Here we have 11 crystals that contain sulfur, and for each one the table lists the maximum zone-centre phonon frequency without LO shift, minimum optical phonon frequency and density, all calculated with PET-OMat-S in UPET 0.3.1.

| crystal | structure | max. phonon at Γ, no LO shift (cm⁻¹) | min. optical phonon at Γ (cm⁻¹) | density (g/cm³) |
|---|---|---|---|---|
| Co3Ni3Sn4S4 | Cm | 403.9 | 62.57 | 7.0 |
| HfS2 | Fd-3m | 326.5 | 44.11 | 5.8 |
| CoCuS2 | R-3m | 295.4 | 29.31 | 5.6 |
| PrVSO2 | P4/mmm | 490.7 | -199.49 | 5.6 |
| BePbSeS | Pmm2 | 467.0 | 72.16 | 5.5 |
| HfMoS4 | Cmmm | 412.5 | 50.00 | 5.3 |
| TaVS8 | P422 | 389.3 | 137.53 | 4.5 |
| NaY2ScS4 | C2/m | 284.4 | 114.92 | 3.8 |
| Sr2MgS3 | P-3m1 | 303.6 | 84.44 | 3.4 |
| Mg3Se2S | I-4m2 | 343.1 | 69.61 | 2.8 |
| Na8SeS3 | Pm-3m | 227.9 | 94.83 | 2.0 |

Broadly, crystals with a higher minimum optical phonon frequency have a lower density, though not every pair follows this. Take TaVS8 and Mg3Se2S, though. The minimum optical phonon frequency of TaVS8 is higher, 137.53 cm⁻¹ to 69.61 cm⁻¹, but its density, at 4.5 g/cm³, is higher than the 2.8 g/cm³ of Mg3Se2S. Nothing in the table has a minimum optical phonon frequency above that of TaVS8, 137.53 cm⁻¹, or below that of PrVSO2, -199.49 cm⁻¹.

A negative value in this phonon table is shorthand for an imaginary frequency. Once you have one of those, you know the structure wouldn't stay in this form.